Here are the calculated band gaps for 12 crystals that contain oxygen, obtained with rSCAN in VASP 6.6.1. Structure relaxation was done earlier, with r2SCAN. The mean atomic mass in the table is not a calculated result. It follows from the formula.

```
crystal       structure  mean atomic mass (u)  band gap (eV)
ZnSi2SnO6          C2/c                 33.63            3.6
Li2PdO2            Immm                 30.46            1.5
Zr3GeO8            Pmmm                 39.52            1.6
VMnO4              Cmmm                 28.31            0.0
WMoO6              Imma                 46.97            0.4
Zr5TiO6             P-6                 50.00            0.0
Nb3WO8             Cmmm                 49.21            0.0
Ba2SrHf2TiO9       Cmmm                 60.74            2.9
SrSnO3           I4/mcm                 50.87            2.4
BaSc2SnO6        P4/mmm                 44.19            0.0
Hf2SiSnO8            Pm                 52.65            3.5
TiTaSn2O6          Pmm2                 56.22            0.0
```

Across these crystals, the band gap says little about the mean atomic mass.